The table covers 9 crystals of the CdI2 type. Its columns give the elastic constant C11 and basal-plane product of resistivity and mean free path, computed with r2SCAN in the unnamed code.

```
crystal  C11 (GPa)  basal-plane product of resistivity and mean free path (×10⁻¹⁶ Ω m²)
NbRe2        493.5                                                                  5.6
Nb2B         366.9                                                                  8.4
TiW2         349.4                                                                  7.0
Hf2C         342.8                                                                 11.2
Ta2Nb        271.4                                                                  5.8
Nb2Si        213.0                                                                 11.0
SrSi2        136.0                                                                 35.0
Ag2F         113.0                                                                 17.0
Li2F          84.0                                                                 13.9
```

Compare the elastic constant C11 with the basal-plane product of resistivity and mean free path. In most cases the crystal whose elastic constant C11 is higher has the smaller basal-plane product of resistivity and mean free path. Nb2B is an exception. Its elastic constant C11 is higher than that of Ta2Nb (366.9 GPa against 271.4 GPa). Yet its basal-plane product of resistivity and mean free path is larger: 8.4 ×10⁻¹⁶ Ω m² against 5.8 ×10⁻¹⁶ Ω m². SrSi2 and Li2F also break the pattern. SrSi2 has the higher elastic constant C11, at 136.0 GPa against 84.0 GPa. Yet its basal-plane product of resistivity and mean free path is larger: 35.0 ×10⁻¹⁶ Ω m² against 13.9 ×10⁻¹⁶ Ω m². For the 4 crystals that contain niobium, the basal-plane product of resistivity and mean free path averages 7.7 ×10⁻¹⁶ Ω m². For all the others it averages 16.8 ×10⁻¹⁶ Ω m².